### Computed mean nearest-neighbour distance and elastic constant C12 for crystals of three elements

For 12 crystals of three elements, the table gives the mean nearest-neighbour distance and elastic constant C12 as calculated with r2SCAN+D3(BJ)-ATM in the unnamed plane-wave code. The column of mean atomic mass comes from the formula, not from the calculations.

\begin{tabular}{lrrrr}
\hline
crystal & structure & mean nearest-neighbour distance (Å) & C12 (GPa) & mean atomic mass (u) \\
\hline
In4Bi3Sb & P-43m & 2.8711 & 32 & 151.00 \\
La3Te2S & I4/mmm & 2.9882 & 65 & 117.33 \\
In2SbP & P-4m2 & 2.6452 & 25 & 95.59 \\
MoSeS & P-6m2 & 2.4654 & 52 & 68.99 \\
Zn2SeS & P-4m2 & 2.3642 & 34 & 60.45 \\
HfTiS4 & P-3m1 & 2.4836 & 29 & 59.10 \\
Zn2SnO4 & spinel & 2.0069 & 159 & 44.78 \\
K2PdC2 & P-3m1 & 2.0920 & 20 & 41.73 \\
ZrSiO4 & P-42\_1m & 1.8284 & 178 & 30.55 \\
SiGeO4 & P-42\_1m & 1.7861 & 201 & 27.45 \\
Al2PN & R3m & 2.0217 & 69 & 24.74 \\
MgSiN2 & P3m1 & 1.7748 & 114 & 20.10 \\
\hline
\end{tabular}

As a tendency, a lower elastic constant C12 is found together with a larger mean nearest-neighbour distance. Against this tendency, La3Te2S has a larger mean nearest-neighbour distance than K2PdC2 (2.9882 Å and 2.0920 Å) and still a higher elastic constant C12 (65 GPa and 20 GPa). Crystals that contain oxygen (3 in the table) average 179 GPa in elastic constant C12, the others 49 GPa.